## Results for germanium-doped crystals: substitution energy and distance to the site's neighbours

The table lists the substitution energy and distance to the site's neighbours of 15 germanium-doped crystals, which we calculate with PBEsol in the unnamed code.

```
crystal  crystal structure                      defect  substitution energy (eV)  mean distance to neighbours (Å)
AlN               wurtzite  Ge-doped, cell of 48 atoms                      8.19                           2.2811
Al2O3                 C2/m  Ge-doped, cell of 60 atoms                      5.62                           1.8861
WSi2                I4/mmm  Ge-doped, cell of 27 atoms                      4.96                           2.6848
B                     R-3m  Ge-doped, cell of 48 atoms                      4.26                           2.0105
Nb2C             CdI2 type  Ge-doped, cell of 27 atoms                      3.78                           2.3943
MoN               P6_3/mmc  Ge-doped, cell of 32 atoms                      3.05                           2.3141
AlCuS2               I-42d  Ge-doped, cell of 32 atoms                      2.71                           2.4094
AlB2                P6/mmm  Ge-doped, cell of 24 atoms                      2.22                           2.4501
GaInSb2                R3m  Ge-doped, cell of 32 atoms                      0.75                           2.7061
Al2Ru               I4/mmm  Ge-doped, cell of 48 atoms                      0.69                           2.8004
InP              rock salt  Ge-doped, cell of 32 atoms                      0.55                           2.8269
Ir                     fcc  Ge-doped, cell of 27 atoms                      0.52                           2.7043
V2GaC             P6_3/mmc  Ge-doped, cell of 32 atoms                     -0.02                           2.7766
Fe                     bcc  Ge-doped, cell of 32 atoms                     -0.62                           2.4564
Pd                     fcc  Ge-doped, cell of 27 atoms                     -1.81                           2.7162
```

The distance to the site's neighbours spans from 1.8861 Å for Ge-doped Al2O3 to 2.8269 Å for Ge-doped InP. The table shows a tendency for the substitution energy to decrease as the distance to the site's neighbours increases.

Ge-doped Al2Ru departs from this tendency. Its distance to the site's neighbours is larger than that of Ge-doped Fe (2.8004 Å against 2.4564 Å), but its substitution energy is higher (0.69 eV against -0.62 eV). Close values of the distance to the site's neighbours (2.2811 Å for Ge-doped AlN, 2.3141 Å for Ge-doped MoN) do not bring close values of the substitution energy, which are 8.19 eV and 3.05 eV. The defects are neutral, and their energies refer to atoms exchanged with the pure elements.